Using SIESTA 5.4.2, the work function and density of states near the Fermi level of 7 films with (100) faces were calculated with vdW-DF-cx. The results are set out in the table below. All structures had first been relaxed with r2SCAN, and the calculations were then done on them.

```
crystal        crystal structure    film  work function (eV)  DOS within 0.2 eV of the Fermi level (states/eV per atom)
TiAl(100)                 P4/nmm   8.4 Å                3.56                                                        1.0
In2Ag(100)                I4/mcm  13.6 Å                3.89                                                        0.4
RuMo(100)                     C2  14.0 Å                4.01                                                        1.1
NbAl3(100)                I4/mmm   7.6 Å                4.13                                                        0.6
TiNiSiGe(100)             Pmn2_1   5.8 Å                4.33                                                        0.8
WMo(100)                    C2/m  13.3 Å                4.37                                                        0.7
ZrNi2Si2(100)             I4/mmm   7.5 Å                4.41                                                        0.9
```

In this table, density of states near the Fermi level and work function show no clear relation to each other.